## Values of mean nearest-neighbour distance and density of states near the Fermi level for a set of crystals that contain antimony

We look at 14 crystals that contain antimony in this table. The columns hold the mean nearest-neighbour distance and density of states near the Fermi level. Every value was calculated with VASP using MS2.

```
crystal,structure,mean nearest-neighbour distance (Å),DOS within 0.2 eV of the Fermi level (states/eV per atom)
Ga4Sb2PN,R3m,2.311,0.153
GaBSbAs,P3m1,2.249,0.407
GaInSb2,C222,2.870,0.375
GaBSbN,Pmn2_1,1.846,0.080
BiSb,zinc blende,3.037,0.506
InSb,rock salt,3.010,0.606
AlSbP2,R3m,2.415,0.065
Li2PbBiSb,P4mm,2.909,0.425
GaInSbN,Pmm2,2.203,0.278
BiSb,NiAs type,3.159,0.454
AlGaSbN,Pmm2,2.135,0.237
AlSb2As3,I-4m2,2.597,0.287
GaAlSb2,C222,2.784,0.347
SrPd2Sb2,I4/mmm,2.827,0.362
```

In this set, BiSb (NiAs type) has the largest mean nearest-neighbour distance: 3.159 Å. GaBSbN lies at the other end, with 1.846 Å. A rough rule holds in this set. A higher density of states near the Fermi level tends to come with a larger mean nearest-neighbour distance. Treat it as a tendency only. The trend does not hold for every pair. Compare GaBSbAs with AlSb2As3. The density of states near the Fermi level of GaBSbAs is 0.407 states/eV per atom, that of AlSb2As3 is 0.287 states/eV per atom. But the mean nearest-neighbour distance of GaBSbAs is smaller, at 2.249 Å against 2.597 Å.